Mean nearest-neighbour distance and formation energy for a set of crystals that contain tungsten

This table holds 16 crystals that contain tungsten. The mean nearest-neighbour distance and formation energy shown for each were calculated with PBEsol in VASP 6.6.1.

| crystal | structure | mean nearest-neighbour distance (Å) | formation energy (eV/atom) |
|---|---|---|---|
| ZrW3Si2Ge2 | Pmm2 | 2.58 | −0.0948 |
| NbRe2WP4 | Pmm2 | 2.44 | −0.5066 |
| SrW2O6 | P-31m | 2.03 | −2.3070 |
| Ti3W2MoSi3 | I4mm | 2.64 | −0.2925 |
| W6P5N | P-62m | 2.37 | −0.3356 |
| ZrWN2O2 | C2/m | 1.94 | −1.7527 |
| Mn3WO6 | R3 | 1.97 | −1.7285 |
| Nb2WCN2 | Immm | 2.17 | −0.5946 |
| Hf3WO8 | Pmmm | 2.15 | −3.0622 |
| TiWO4 | Pc | 1.99 | −2.4598 |
| AgW6 | Fmmm | 2.71 | 0.1804 |
| TiWCN | R3m | 2.12 | −0.8042 |
| TiTaWN3 | P-62c | 2.05 | −1.2262 |
| W2MoSiGe5 | C2 | 2.61 | −0.0799 |
| ZrTiW2Si4 | Pm | 2.51 | −0.4407 |
| NbW2Si6 | Fmmm | 2.62 | −0.4940 |

- Of all entries, AgW6 has the largest mean nearest-neighbour distance, at 2.71 Å, and ZrWN2O2 the smallest, at 1.94 Å.
- On the whole, formation energy rises with mean nearest-neighbour distance in this table, though not in every case.
- There are exceptions, such as Hf3WO8 and Mn3WO6: Hf3WO8 has the larger mean nearest-neighbour distance (2.15 Å against 1.97 Å), yet its formation energy is lower (−3.0622 eV/atom against −1.7285 eV/atom).
- Nb2WCN2 and Hf3WO8 have nearly the same mean nearest-neighbour distance (2.17 Å and 2.15 Å) but clearly different formation energies (−0.5946 eV/atom and −3.0622 eV/atom).